Mean nearest-neighbour distance, formation energy and density across a set of crystals of space group P-6

I ran PBE calculations in Quantum ESPRESSO 7.5 for 14 crystals of space group P-6, and the table gives the resulting mean nearest-neighbour distance, formation energy and density. The mean atomic mass was not a result of the calculations but followed from the formula.

```
crystal       mean atomic mass (u)  mean nearest-neighbour distance (Å)  formation energy (eV/atom)  density (g/cm³)
ScRh6AsP3                    75.48                                2.349                       -0.81            8.517
ScIr6AsP3                   124.19                                2.336                       -0.52           13.527
Ti3Sn3N8                     43.70                                1.959                       -0.49            4.654
La3Mg3Ga2Tl                  92.61                                3.063                       -0.44            5.725
ZrPd12Si3Ge2                 88.77                                2.517                       -0.62            9.638
HfTiO2                       64.59                                2.100                       -2.54            9.227
ZrPd4Si                      90.83                                2.613                       -0.62            9.469
TaNbN2                       75.47                                2.096                       -1.19           10.879
Hf3Sn3N8                     71.69                                2.046                       -0.58            6.939
V3Ga3N8                      33.86                                1.803                       -0.47            4.245
Ta2MoN3                      83.31                                2.074                       -0.82           12.197
Zr3Sn3N8                     52.99                                2.061                       -0.52            5.048
Ta2NbC3                      81.81                                2.168                       -0.13           11.122
Si3Ge3N8                     29.59                                1.776                       -0.55            4.228
```

There was a general tendency for a larger mean nearest-neighbour distance to go with a higher mean atomic mass. ScRh6AsP3 and Ta2MoN3 did not fit this. The mean nearest-neighbour distance of ScRh6AsP3 was larger (2.349 Å against 2.074 Å), but its mean atomic mass was lower, 75.48 u against 83.31 u. Another exception was ZrPd12Si3Ge2. Its mean nearest-neighbour distance of 2.517 Å was larger than the 2.336 Å of ScIr6AsP3, but its mean atomic mass, 88.77 u, was lower than the 124.19 u of ScIr6AsP3. Similar mean nearest-neighbour distance did not mean similar mean atomic mass here: ScRh6AsP3 and ScIr6AsP3 had 2.349 Å and 2.336 Å, but 75.48 u and 124.19 u.